For 8 crystals that contain lithium, the table gives band gap and effective electron mass. The values come from PBEsol calculations run in SIESTA. Geometries come from a prior relaxation with r2SCAN. Unlike the other columns, the mean atomic mass needs no calculation beyond the formula.

```
crystal    structure  mean atomic mass (u)  band gap (eV)  electron mass (mₑ)
Li2SiF6         P321                  17.3           8.39                 0.7
Li2SnF6         P321                  27.4           5.29                 0.8
LiAlO2        Pna2_1                  16.5           4.98                 0.5
Li2AlGaO4         Pc                  21.8           4.15                 0.4
Li2PbF6         P321                  37.2           3.28                 0.9
LiGaO2        Pna2_1                  27.2           3.27                 0.4
KLiNb2O6         R3m                  32.8           2.11                 1.8
Li2TaBiO6         R3                  50.0           1.53                 0.8
```

As a rule, the entries with a larger effective electron mass are also those with a higher mean atomic mass. The trend does not hold for Li2SiF6 and LiGaO2. Although the effective electron mass of Li2SiF6 is larger (0.7 mₑ versus 0.4 mₑ), its mean atomic mass is lower (17.3 u versus 27.2 u). Band gaps calculated with PBEsol are usually smaller than measured ones.